## Computed volume per atom and formation energy: crystals that contain boron

We calculated the volume per atom and formation energy for 11 crystals that contain boron and collected the results in the table below. The method was PET-OMAD-S, and the program was UPET. Unlike the other columns, the mean atomic mass needed no calculation. We worked it out from the formula.

| crystal | structure | volume per atom (Å³) | formation energy (eV/atom) | mean atomic mass (u) |
|---|---|---|---|---|
| ScAl2BSb4 | P3m1 | 26.9 | 0.0975 | 74.6 |
| RhB | NiAs type | 9.9 | -0.4376 | 56.9 |
| Y6GaPbB2 | P4/mmm | 24.3 | -0.3597 | 83.2 |
| AlIn4BN6 | P3m1 | 13.1 | -0.1449 | 48.4 |
| Sc4InBN6 | Cm | 11.2 | -1.2266 | 32.5 |
| InB2Bi2As | Cm | 22.0 | 0.4838 | 104.9 |
| YHf2B6 | R-3m | 10.4 | -0.9003 | 56.7 |
| Al2B3N5 | Imm2 | 7.6 | -1.1525 | 15.6 |
| AlIn2BN4 | Pm | 11.7 | -0.2940 | 40.4 |
| InBSbP | Pmm2 | 21.2 | 0.1753 | 69.6 |
| Ga4InBN6 | Cm | 11.1 | -0.4307 | 40.7 |

The largest volume per atom in the table belonged to ScAl2BSb4, with 26.9 Å³, and the smallest to Al2B3N5, with 7.6 Å³. As a rule, a higher formation energy went along with a larger volume per atom in this table. The rule was a tendency, and it had exceptions.

The trend did not hold for every pair. RhB had the higher formation energy (-0.4376 eV/atom against -1.2266 eV/atom), yet its volume per atom (9.9 Å³) was smaller than that of Sc4InBN6 (11.2 Å³). Averaged over the 5 crystals that contain nitrogen, the volume per atom was 10.9 Å³. Averaged over the others, it was 19.1 Å³.